The table below lists formation energy and volume per atom for 11 crystals of four elements, calculated with PBE in VASP 6.6.1. Unlike the other columns, the mean atomic mass is taken from the formula rather than calculated.

```
crystal      structure  formation energy (eV/atom)  volume per atom (Å³)  mean atomic mass (u)
Hf2Ti2C3N         R-3m                      −1.162                  11.2                  62.8
Mg2CrCo5B2      P4/mbm                      −0.161                  10.6                  41.7
Zr2HfTaN4         P3m1                      −1.541                  11.6                  74.7
ZnCdCu2O4       P4/mmm                      −0.683                  11.0                  46.1
Er2V4Al3C3        Cmcm                      −0.538                  14.2                  54.6
RbScNiN2         P-4m2                      −0.497                  18.9                  43.4
LiMgCo12P8       P-6m2                      −0.656                  11.3                  44.8
MgZnB4C4          P2/m                      −0.016                   9.4                  18.1
MgZn2TeS2         Imm2                      −0.798                  24.2                  57.8
Nd2Mn6Fe6P7        P-6                      −0.640                  12.8                  55.7
Ba2Hf2SO5         Pmmm                      −2.966                  16.7                  74.4
```

The highest formation energy in the table belongs to MgZnB4C4 (−0.016 eV/atom), the lowest to Ba2Hf2SO5 (−2.966 eV/atom). On the whole, the mean atomic mass falls as the formation energy rises: where the formation energy is higher, the mean atomic mass is mostly lower.

Compare Er2V4Al3C3 and LiMgCo12P8: formation energy −0.538 eV/atom and −0.656 eV/atom, mean atomic mass 54.6 u and 44.8 u. Here the crystal with the higher formation energy has the higher mean atomic mass, against the trend. Comparing Nd2Mn6Fe6P7 with ZnCdCu2O4 gives one more exception. The mean atomic mass of Nd2Mn6Fe6P7 is higher than that of ZnCdCu2O4 (55.7 u and 46.1 u), even though Nd2Mn6Fe6P7 has the higher formation energy (−0.640 eV/atom and −0.683 eV/atom).